# Crystals of four elements: density and maximum zone-centre phonon frequency without LO shift

I ran PET-OMAD-S calculations in UPET for 13 crystals of four elements, and the table collects their density and maximum zone-centre phonon frequency without LO shift. The mean atomic mass needs no calculation and follows directly from each formula.

```
crystal,density (g/cm³),"max. phonon at Γ, no LO shift (cm⁻¹)",mean atomic mass (u)
GaGeBiSe4 (I-4m2),6.6,171.0,95.32
PtPbTeSe (P4/mmm),10.6,172.6,152.21
Cu3Ag3SnSb (Pmm2),9.6,189.8,94.34
YAlInAs3 (I4mm),5.8,246.2,75.91
Mg4SnTe4Se (R3m),5.2,262.7,80.53
Na2InCuP2 (P-4m2),4.1,296.1,47.72
Al3In3Sb5As (Pm),5.0,325.4,92.43
Zr5HfTi4Si6 (Amm2),6.1,364.0,62.16
Y3Sc2InN6 (P3m1),5.9,596.2,46.29
YAl2GaN4 (C2/m),5.5,698.3,33.58
HfTi2SiC4 (P3m1),5.7,803.6,43.79
Zr2SiGe3N8 (Cm),5.8,881.7,38.61
Sc3Al2BN6 (Cm),3.3,1005.1,23.64
```

As a rule, the higher the mean atomic mass, the lower the maximum zone-centre phonon frequency without LO shift, although the trend is not strict. Al3In3Sb5As does not fit the trend. Compared with YAlInAs3, its mean atomic mass is higher (92.43 u against 75.91 u), while its maximum zone-centre phonon frequency without LO shift is higher (325.4 cm⁻¹ against 246.2 cm⁻¹).